Calculated mean nearest-neighbour distance, Debye temperature, longitudinal speed of sound and shear modulus of crystals that contain phosphorus

Below are calculated values of mean nearest-neighbour distance, Debye temperature, longitudinal speed of sound and shear modulus for 6 crystals that contain phosphorus. The calculations used PBE in VASP.

| crystal | structure | mean nearest-neighbour distance (Å) | elastic Debye temperature (K) | longitudinal speed of sound (km/s) | shear modulus (GPa) |
|---|---|---|---|---|---|
| In4Sb2AsP | Pm | 2.6862 | 209.2 | 3.686 | 20.94 |
| GaIn3Sb3P | Pmm2 | 2.7169 | 214.8 | 3.712 | 22.18 |
| InP | zinc blende | 2.5802 | 291.1 | 4.701 | 31.32 |
| Li3LaAsP | P3m1 | 2.6650 | 401.7 | 5.257 | 41.54 |
| Li2NbPO6 | R3 | 1.8196 | 511.6 | 6.133 | 42.90 |
| Al4SbP3 | P-43m | 2.4420 | 436.4 | 6.578 | 40.99 |

A larger mean nearest-neighbour distance usually goes with a lower Debye temperature here. This is a tendency, not a strict rule. GaIn3Sb3P and In4Sb2AsP do not fit the tendency. The mean nearest-neighbour distance is 2.7169 Å for GaIn3Sb3P and 2.6862 Å for In4Sb2AsP. The Debye temperature is 214.8 K for GaIn3Sb3P and 209.2 K for In4Sb2AsP, so the Debye temperature of GaIn3Sb3P is higher. In4Sb2AsP and Li3LaAsP match closely in mean nearest-neighbour distance (2.6862 Å, 2.6650 Å). Their Debye temperature values of 209.2 K and 401.7 K do not.